Here are 10 crystals that contain phosphorus. The mean nearest-neighbour distance and density of states near the Fermi level in each row come from PBEsol calculations run in SIESTA 5.4.2.

```
crystal             mean nearest-neighbour distance (Å)  DOS within 0.2 eV of the Fermi level (states/eV per atom)
SrRh2P2 (I4/mmm)                                 2.5264                                                      0.619
MoP (WC type)                                    2.4435                                                      0.383
NaAg2Au2P4 (P-3m1)                               2.4082                                                      0.398
Ga2SbP (R-3m)                                    2.6401                                                      0.421
InP (WC type)                                    2.7856                                                      0.477
CaPd2P2 (I4/mmm)                                 2.4737                                                      0.353
CsV2P2 (I4/mmm)                                  2.6086                                                      0.888
InB2As2P (P3m1)                                  2.1145                                                      0.084
Ga2SbP (R3m)                                     2.4457                                                      0.036
CuSnPF (P4/mmm)                                  2.2595                                                      0.135
```

The density of states near the Fermi level ranges from 0.036 states/eV per atom for Ga2SbP (R3m) up to 0.888 states/eV per atom for CsV2P2. Crystals with a higher density of states near the Fermi level mostly have a larger mean nearest-neighbour distance too. Compare SrRh2P2 and Ga2SbP (R-3m). The density of states near the Fermi level of SrRh2P2 is higher, 0.619 states/eV per atom against 0.421 states/eV per atom, but its mean nearest-neighbour distance is smaller: 2.5264 Å against 2.6401 Å.